Below you find the band gap, mean nearest-neighbour distance and effective electron mass for 19 crystals that contain silicon. The numbers are calculated values. We used PBEsol in VASP 6.6.1.

| crystal | band gap (eV) | mean nearest-neighbour distance (Å) | electron mass (mₑ) |
|---|---|---|---|
| Zn4SiGe3N8 (P1) | 2.25 | 1.87 | 0.22 |
| K2CdSiS4 (I-42m) | 1.49 | 2.41 | 0.29 |
| Li8SiGeO8 (Amm2) | 4.56 | 1.81 | 0.63 |
| HfSiGe4N8 (R3m) | 1.89 | 1.93 | 0.27 |
| Li4Zr2SiGeO10 (P-4m2) | 4.54 | 1.84 | 0.92 |
| CaAg2SiS4 (I222) | 0.39 | 2.32 | 0.27 |
| HfSiGe2O8 (C2) | 4.33 | 1.71 | 0.58 |
| Cd2SiSnP4 (I-4) | 1.16 | 2.36 | 0.11 |
| Li4SiGeS6 (P1) | 2.61 | 2.22 | 1.24 |
| HfSi3O8 (P2/m) | 1.76 | 1.82 | 0.75 |
| Si2SnC3 (I-4m2) | 1.04 | 1.95 | 0.30 |
| Hf2TiSiO8 (I-4m2) | 3.76 | 1.78 | 1.67 |
| Sr2CdSi2O7 (P-42_1m) | 3.44 | 1.83 | 0.44 |
| Zr2HfSiO8 (P-4m2) | 1.75 | 1.98 | 0.40 |
| HfIn2SiO7 (Cm) | 2.72 | 1.83 | 0.41 |
| Si4Ge (R-3m) | 0.43 | 2.36 | 0.26 |
| TiSi2GeO8 (Pm) | 1.35 | 1.82 | 0.99 |
| CaCu2SiSeS3 (Cm) | 1.44 | 2.26 | 0.30 |
| SnSiO4 (Cc) | 2.99 | 1.68 | 0.54 |

The band gap and the mean nearest-neighbour distance mostly move in opposite directions here. Where the band gap is larger, the mean nearest-neighbour distance is usually smaller. Compare Li4SiGeS6 with TiSi2GeO8. The band gap is 2.61 eV for Li4SiGeS6 and 1.35 eV for TiSi2GeO8. By the tendency, you would expect the opposite of what we find: the mean nearest-neighbour distance of Li4SiGeS6 is larger, 2.22 Å against 1.82 Å. Among the crystals that contain lithium, 3 in all, the mean band gap is 3.90 eV. Among the others it is 2.01 eV. Li8SiGeO8 has the largest band gap in the table, at 4.56 eV. CaAg2SiS4 has the smallest band gap, at 0.39 eV.